Fermi velocity and density of states near the Fermi level computed for a set of crystals of two elements

The table lists 14 crystals of two elements with their Fermi velocity and density of states near the Fermi level. We calculated these values with WC, using FLEUR. The crystal structures were relaxed beforehand with PBEsol. The calculations do not produce the mean atomic mass. We obtain it from the formula of each crystal.

| crystal | mean Fermi velocity (×10⁵ m/s) | DOS within 0.2 eV of the Fermi level (states/eV per atom) | mean atomic mass (u) |
|---|---|---|---|
| V3Mo (P4/mmm) | 3.8 | 1.4 | 62.19 |
| AgRu (P4/mmm) | 3.8 | 1.4 | 104.47 |
| MnPt3 (Cu3Au type) | 4.1 | 0.8 | 160.04 |
| YSi2 (P6/mmm) | 7.0 | 0.6 | 48.36 |
| InNi (R-3m) | 6.0 | 0.5 | 86.76 |
| LiMg (P4/mmm) | 9.1 | 0.4 | 15.62 |
| TaN (rock salt) | 9.7 | 0.4 | 97.48 |
| ScAg2 (I4/mmm) | 5.2 | 0.4 | 86.90 |
| GaTe (rock salt) | 11.9 | 0.4 | 98.66 |
| WP (WC type) | 6.9 | 0.4 | 107.41 |
| ZnAl (CsCl type) | 16.7 | 0.4 | 46.18 |
| Cu3Pt (R-3m) | 8.5 | 0.3 | 96.43 |
| ZnNi (P4/mmm) | 7.8 | 0.3 | 62.04 |
| Zn2Au (I4/mmm) | 12.0 | 0.3 | 109.24 |

For the 3 crystals that contain zinc, the Fermi velocity averages 12.2 ×10⁵ m/s. For the others, it averages 6.9 ×10⁵ m/s. In most cases, the crystals with a higher density of states near the Fermi level have a lower Fermi velocity. ZnAl and Cu3Pt form an exception. ZnAl leads in density of states near the Fermi level, with 0.4 states/eV per atom against 0.3 states/eV per atom. Its Fermi velocity is higher nonetheless, with 16.7 ×10⁵ m/s against 8.5 ×10⁵ m/s.